Calculations with VASP at the PBE level have now been completed for 7 crystals that contain rhodium, and the table gives their formation energy, density of states near the Fermi level and mean nearest-neighbour distance.

```json
[
  {"crystal": "Al4Ni2RhRu", "structure": "R-3m", "formation energy (eV/atom)": -0.749, "DOS within 0.2 eV of the Fermi level (states/eV per atom)": 0.544, "mean nearest-neighbour distance (Å)": 2.5473},
  {"crystal": "Al5Cu2Ag2Rh", "structure": "Cm", "formation energy (eV/atom)": -0.280, "DOS within 0.2 eV of the Fermi level (states/eV per atom)": 0.262, "mean nearest-neighbour distance (Å)": 2.5435},
  {"crystal": "Al6Cu2Rh", "structure": "C2/m", "formation energy (eV/atom)": -0.269, "DOS within 0.2 eV of the Fermi level (states/eV per atom)": 0.288, "mean nearest-neighbour distance (Å)": 2.5082},
  {"crystal": "AuRhGe2", "structure": "Pmn2_1", "formation energy (eV/atom)": -0.227, "DOS within 0.2 eV of the Fermi level (states/eV per atom)": 0.311, "mean nearest-neighbour distance (Å)": 2.5149},
  {"crystal": "Cu3Rh3Sn2", "structure": "R-3m", "formation energy (eV/atom)": -0.075, "DOS within 0.2 eV of the Fermi level (states/eV per atom)": 0.646, "mean nearest-neighbour distance (Å)": 2.6365},
  {"crystal": "Co2PtRh", "structure": "Cmmm", "formation energy (eV/atom)": -0.007, "DOS within 0.2 eV of the Fermi level (states/eV per atom)": 1.347, "mean nearest-neighbour distance (Å)": 2.6345},
  {"crystal": "RhRu2", "structure": "C2/c", "formation energy (eV/atom)": 0.002, "DOS within 0.2 eV of the Fermi level (states/eV per atom)": 0.933, "mean nearest-neighbour distance (Å)": 2.6619}
]
```

With some exceptions, the crystals whose mean nearest-neighbour distance is larger also show a higher density of states near the Fermi level. Against this trend, Al5Cu2Ag2Rh has a larger mean nearest-neighbour distance than Al6Cu2Rh (2.5435 Å and 2.5082 Å), but its density of states near the Fermi level of 0.262 states/eV per atom is lower than the 0.288 states/eV per atom of Al6Cu2Rh. For Cu3Rh3Sn2 and Co2PtRh, the mean nearest-neighbour distance is about the same (2.6365 Å, 2.6345 Å), while the density of states near the Fermi level differs clearly (0.646 states/eV per atom, 1.347 states/eV per atom). At 2.6619 Å, the mean nearest-neighbour distance of RhRu2 is the largest in the set, while Al6Cu2Rh comes lowest with 2.5082 Å.